## Electron affinity and minimum direct gap for a set of films with (11-20) faces

Calculated with rev-vdW-DF2 in CP2K 2026.2, the electron affinity and minimum direct gap of 9 films with (11-20) faces are collected in the table below. The crystal structures had been relaxed with PBE before these calculations.

\begin{tabular}{lrrrr}
\hline
crystal & crystal structure & film & electron affinity (eV) & minimum direct gap (eV) \\
\hline
Cd3TeS2(11-20) & P-3m1 & 8.0 Å & 4.869 & 0.29 \\
VAlC2(11-20) & P3m1 & 6.8 Å & 4.199 & 0.57 \\
Ga4InAs2P3(11-20) & R3m & 6.0 Å & 4.759 & 0.65 \\
In5As3P2(11-20) & R3m & 6.5 Å & 4.605 & 0.83 \\
Al2GaSbAs2(11-20) & P3m1 & 4.2 Å & 3.816 & 1.75 \\
InAuTeSe(11-20) & R3m & 4.5 Å & 3.912 & 1.78 \\
Zn3Cd2S5(11-20) & R3m & 7.9 Å & 4.329 & 1.95 \\
ZnHgS2(11-20) & P3m1 & 4.0 Å & 4.142 & 2.11 \\
SiGe(11-20) & wurtzite & 5.9 Å, H-capped & 2.963 & 2.64 \\
\hline
\end{tabular}

Crystals with a larger electron affinity mostly have a smaller minimum direct gap, though not in every case. One exception: In5As3P2(11-20) has the larger electron affinity (4.605 eV against 4.199 eV for VAlC2(11-20)), yet its minimum direct gap (0.83 eV) is larger than that of VAlC2(11-20) (0.57 eV). Zn3Cd2S5(11-20) and Al2GaSbAs2(11-20) form a further exception. Zn3Cd2S5(11-20) has the larger electron affinity (4.329 eV against 3.816 eV), yet its minimum direct gap (1.95 eV) is larger than that of Al2GaSbAs2(11-20) (1.75 eV). VAlC2(11-20) and ZnHgS2(11-20) have nearly the same electron affinity (4.199 eV and 4.142 eV) but clearly different minimum direct gaps (0.57 eV and 2.11 eV).